# A table of calculated density and lattice parameter a for crystals of space group Fm-3m that contain oxygen

Using UPET and PET-OMAD-S, we determined the density and lattice parameter a of 10 crystals of space group Fm-3m that contain oxygen. The table summarizes these results. Values of the mean atomic mass were taken from the formula of each crystal rather than from the calculations.

| crystal | density (g/cm³) | mean atomic mass (u) | a (Å) |
|---|---|---|---|
| WPb3O6 | 9.564 | 90.1 | 8.55 |
| Ba2CaMoO6 | 5.783 | 50.7 | 8.35 |
| Sr2CaMoO6 | 4.879 | 40.7 | 8.21 |
| Rb2NbSbO6 | 6.117 | 48.2 | 8.06 |
| Sr2HfTiO6 | 6.499 | 49.8 | 7.98 |
| K2TaSbO6 | 6.279 | 47.7 | 7.96 |
| Sr2AlSbO6 | 5.940 | 42.0 | 7.77 |
| K2TaAsO6 | 6.196 | 43.0 | 7.73 |
| TaAlGe2O6 | 6.653 | 44.9 | 7.65 |
| K2TaPO6 | 6.120 | 38.6 | 7.48 |

In general, a larger lattice parameter a went together with a higher mean atomic mass, although not in every case. The tendency did not hold for Sr2CaMoO6 compared with K2TaSbO6: with a larger lattice parameter a (8.21 Å against 7.96 Å), Sr2CaMoO6 had a lower mean atomic mass, 40.7 u against 47.7 u. The trend was likewise not followed by Sr2AlSbO6 relative to TaAlGe2O6. The lattice parameter a was 7.77 Å for Sr2AlSbO6 and 7.65 Å for TaAlGe2O6, while the mean atomic mass was 42.0 u for Sr2AlSbO6 and 44.9 u for TaAlGe2O6, so a larger lattice parameter a was paired with a mean atomic mass that was lower. For the 4 crystals that contain tantalum, the mean lattice parameter a came to 7.71 Å. For the remaining crystals it came to 8.15 Å. Along the series K2TaPO6 7.48 Å, K2TaAsO6 7.73 Å, K2TaSbO6 7.96 Å, in which one element was replaced by the next one down its group, the lattice parameter a rose at every step. The extremes of the lattice parameter a were 8.55 Å for WPb3O6 and 7.48 Å for K2TaPO6.